Calculated Young's modulus and elastic constant C44 of crystals that contain chromium

Here 11 crystals that contain chromium are set out with their Young's modulus and elastic constant C44. None of these figures is measured: each was computed with PET-OMat-S in UPET 0.3.1.

| crystal | structure | Young's modulus (GPa) | C44 (GPa) |
|---|---|---|---|
| Rb4CrPtF12 | R-3m | 16.83 | 6 |
| CrCd2Pt2Ru | R3m | 49.53 | 16 |
| Li2CrF6 | P4_2/mnm | 60.16 | 19 |
| KCrSeS | R3m | 75.56 | 28 |
| Ta8Cr | I4/mmm | 111.34 | 35 |
| ZrHfTi2Cr8 | P3m1 | 145.98 | 44 |
| CrAl5 | R-3c | 161.42 | 76 |
| Sr2TiCrO6 | P4/mmm | 231.77 | 108 |
| Cr2CoRh | Heusler | 232.25 | 124 |
| CrWO6 | P4/mmm | 239.84 | 57 |
| NbCrW2As2 | P4mm | 249.16 | 82 |

As a general tendency, where the elastic constant C44 is higher, the Young's modulus is higher too. This does not hold for every pair. Although the elastic constant C44 of Sr2TiCrO6 (108 GPa) is higher than that of CrWO6 (57 GPa), the Young's modulus of Sr2TiCrO6 is lower: 231.77 GPa against 239.84 GPa. Of all the crystals listed, NbCrW2As2 has the highest Young's modulus (249.16 GPa) and Rb4CrPtF12 the lowest (16.83 GPa).